**Computed mean nearest-neighbour distance and formation energy of selected crystals that contain gold**

For 8 crystals that contain gold, the mean nearest-neighbour distance and formation energy were calculated with PBEsol using VASP 6.6.1, and the results are collected in the table below. Note the mean atomic mass column: it comes straight from the formula rather than from the calculations.

| crystal | structure | mean nearest-neighbour distance (Å) | mean atomic mass (u) | formation energy (eV/atom) |
|---|---|---|---|---|
| LiAlCuAu | F-43m | 2.6066 | 73.61 | −0.3272 |
| Au4BN2Cl | P4/mmm | 1.9974 | 107.77 | 0.5328 |
| Ga2Ag2Au | Aea2 | 2.5685 | 110.43 | −0.0139 |
| In3Cu2Au | P-3m1 | 2.6053 | 111.42 | −0.0647 |
| KAu5 | P6/mmm | 2.8548 | 170.66 | −0.1825 |
| InAu4Sb | R3 | 2.8173 | 170.74 | −0.0476 |
| Au3Pd | Pmmn | 2.8033 | 174.33 | −0.0700 |
| InAu3Bi4 | P-3m1 | 2.8939 | 192.71 | −0.0226 |

On the whole, the mean nearest-neighbour distance is larger where the mean atomic mass is higher. The trend does not hold everywhere. Compare Ga2Ag2Au and LiAlCuAu, with a mean atomic mass of 110.43 u and 73.61 u respectively. Although Ga2Ag2Au has the higher mean atomic mass, its mean nearest-neighbour distance of 2.5685 Å is smaller than the 2.6066 Å found for LiAlCuAu. Au3Pd and KAu5 also go against the trend. The mean atomic mass of Au3Pd is higher than that of KAu5 (174.33 u and 170.66 u respectively), but the mean nearest-neighbour distance of Au3Pd, at 2.8033 Å, is smaller than the 2.8548 Å found for KAu5. At the top of the range for mean nearest-neighbour distance is InAu3Bi4, with 2.8939 Å. At the bottom is Au4BN2Cl, with 1.9974 Å.